## Formation energy, mean nearest-neighbour distance and band gap for a set of crystals that contain sulfur

The table below lists the formation energy, mean nearest-neighbour distance and band gap of 11 crystals that contain sulfur, all calculated with HSE06 in the unnamed plane-wave code.

| crystal | structure | formation energy (eV/atom) | mean nearest-neighbour distance (Å) | band gap (eV) |
|---|---|---|---|---|
| LaLuS3 | Pnma | -2.373 | 2.6894 | 3.4 |
| BeAg2SnS4 | I-4 | -0.545 | 2.2686 | 2.1 |
| AlGa2Cu3S6 | C2/m | -0.640 | 2.2218 | 1.8 |
| ScAgS2 | P-42_1m | -1.371 | 2.5515 | 1.7 |
| GaCdCuS3 | Cc | -0.725 | 2.3235 | 1.5 |
| CuInS2 | P-4m2 | -0.643 | 2.3772 | 1.2 |
| Sc2BiSbS4 | C2 | -1.341 | 2.5900 | 0.0 |
| Pt4GeS5 | R-3m | -0.012 | 2.5013 | 0.0 |
| TaS | NiAs type | -0.811 | 2.5039 | 0.0 |
| Ta2S5 | Cmmm | -0.685 | 2.3750 | 0.0 |
| Li2In4Bi2Se3S | C2 | -0.627 | 2.6044 | 0.0 |

In this table there is no clear relationship between the band gap and the mean nearest-neighbour distance.

This type of calculation does not establish that every crystal listed can be made. Some of them exist only on paper.